**Table of density of states near the Fermi level and Fermi velocity for crystals that contain silicon**

12 crystals that contain silicon. Columns: density of states near the Fermi level and Fermi velocity. Values calculated with revPBE, run in SIESTA 5.4.2. Input structures: relaxed with PBE. The mean atomic mass needs no calculation and is given from the formula.

```
crystal   structure  DOS within 0.2 eV of the Fermi level (states/eV per atom)  mean atomic mass (u)  mean Fermi velocity (×10⁵ m/s)
NiSi2      fluorite                                                       0.30                    38                             6.9
ZrTiSi2        Pmm2                                                       0.52                    49                             4.3
TiTaSiC         R3m                                                       0.59                    67                             4.4
ZrTaSiC         R3m                                                       0.63                    78                             4.1
TaNbSiC         R3m                                                       0.67                    78                             5.0
ZrHfSi2        Pmmm                                                       0.46                    81                             4.2
ZrTaSi2        Pmm2                                                       0.52                    82                             5.7
VWSi           I4mm                                                       0.81                    88                             3.7
NiPtSiGe       P4mm                                                       0.29                    89                             5.9
WSiGe          I4mm                                                       0.17                    95                             4.9
HfTaSiC         R3m                                                       0.60                   100                             4.3
PdWSi          I4mm                                                       0.92                   106                             3.2
```

NiSi2 has the highest Fermi velocity in the table, 6.9 ×10⁵ m/s. PdWSi has the lowest, 3.2 ×10⁵ m/s. In most rows a higher Fermi velocity goes with a lower density of states near the Fermi level.

Exception: TaNbSiC has the higher Fermi velocity (5.0 ×10⁵ m/s vs 4.2 ×10⁵ m/s for ZrHfSi2), but its density of states near the Fermi level is higher (0.67 states/eV per atom vs 0.46 states/eV per atom). The 3 crystals that contain tungsten average 3.9 ×10⁵ m/s in Fermi velocity. The others average 5.0 ×10⁵ m/s. Whether every crystal listed here can be synthesized is not settled by calculations of this kind, and some are known only on paper.